Calculations with revTPSS in VASP supply the minimum direct gap and effective hole mass of 11 crystals that contain silicon, and the table collects the results. Before these calculations, the crystal structures had been relaxed with a different method, namely PBE. The mean atomic mass requires no calculation of the crystal at all, since it follows from the formula.

| crystal | structure | minimum direct gap (eV) | mean atomic mass (u) | hole mass (mₑ) |
|---|---|---|---|---|
| Si9Ge5 | R3m | 0.90 | 44 | 0.16 |
| Si9Ge5 | Cm | 0.90 | 44 | 0.17 |
| Mg2SiSnAs4 | C2 | 1.06 | 62 | 0.21 |
| TiSiC2 | R3m | 1.36 | 25 | 1.36 |
| La3Si2N3O4 | Immm | 1.40 | 48 | 0.92 |
| Si3CO8 | Cmmm | 2.05 | 19 | 1.43 |
| Li2In2SiGe3O12 | P1 | 3.01 | 34 | 2.72 |
| Si3SnO8 | Cmmm | 3.23 | 28 | 1.35 |
| HfSi3O8 | Cmmm | 3.43 | 33 | 1.63 |
| Si3GeO8 | Cmmm | 3.77 | 24 | 1.26 |
| Li2Al2SiGe3O12 | P1 | 3.89 | 25 | 2.38 |

On the whole, the effective hole mass and the minimum direct gap rise together: where the effective hole mass is larger, the minimum direct gap is mostly larger too, with some exceptions. Compare Si3CO8 with Si3GeO8: Si3CO8 has the larger effective hole mass, 1.43 mₑ against 1.26 mₑ, while its minimum direct gap of 2.05 eV is smaller than the 3.77 eV of Si3GeO8. A close similarity in effective hole mass does not guarantee one in minimum direct gap. TiSiC2 (1.36 mₑ) and Si3SnO8 (1.35 mₑ) are a case in point, with a minimum direct gap of 1.36 eV and 3.23 eV.